## Crystals of space group Cmmm and their calculated volume per atom and density

We collect here the volume per atom and density of 9 crystals of space group Cmmm. Each value was computed with PET-OMat-S using UPET.

| crystal | volume per atom (Å³) | density (g/cm³) |
|---|---|---|
| Fe2PdPt | 13.889 | 12.4 |
| FeRu | 13.203 | 9.9 |
| TaWSi4 | 14.210 | 9.3 |
| In3Ni2Ag | 19.340 | 8.2 |
| LiLa4AuO8 | 14.950 | 7.0 |
| HfVO4 | 11.533 | 7.0 |
| GaIn3 | 25.276 | 6.8 |
| FeSiGe | 13.487 | 6.4 |
| TiNbRu2O8 | 11.199 | 5.8 |

The density ranges from 5.8 g/cm³ for TiNbRu2O8 to 12.4 g/cm³ for Fe2PdPt. No systematic trend links the volume per atom to the density in this set.

In g/cm³, density equals 1.6605 times the mean atomic mass in u divided by the volume per atom in Å³. The mean density is 6.6 g/cm³ over the 3 crystals that contain oxygen. Over all other crystals it is 8.8 g/cm³.